For 6 films with (0001) faces, minimum direct gap and ionisation energy were calculated with VASP at the revTPSS level, and the results are collected below. The crystal structures used here had been relaxed beforehand with PBE.

```json
[
  {"crystal": "SiO2(0001)", "crystal structure": "–", "film": "9 Å, O at the surface", "minimum direct gap (eV)": 3.9, "ionisation energy (eV)": 8.44},
  {"crystal": "YIn3O6(0001)", "crystal structure": "–", "film": "10 Å, Y at the surface", "minimum direct gap (eV)": 2.1, "ionisation energy (eV)": 3.63},
  {"crystal": "Ga2O3(0001)", "crystal structure": "R-3c", "film": "4.5 Å", "minimum direct gap (eV)": 2.4, "ionisation energy (eV)": 6.17},
  {"crystal": "Si5Se2O8(0001)", "crystal structure": "–", "film": "9 Å, Se at the surface", "minimum direct gap (eV)": 2.6, "ionisation energy (eV)": 6.56},
  {"crystal": "Rh2O3(0001)", "crystal structure": "R-3c", "film": "7.0 Å", "minimum direct gap (eV)": 0.5, "ionisation energy (eV)": 4.84},
  {"crystal": "In2O3(0001)", "crystal structure": "–", "film": "10 Å, In at the surface", "minimum direct gap (eV)": 1.4, "ionisation energy (eV)": 6.39}
]
```

Where the minimum direct gap is larger, the ionisation energy is usually higher too. For YIn3O6(0001) and Rh2O3(0001), things go the other way: YIn3O6(0001) leads in minimum direct gap with 2.1 eV against 0.5 eV, but its ionisation energy is lower, at 3.63 eV compared with 4.84 eV.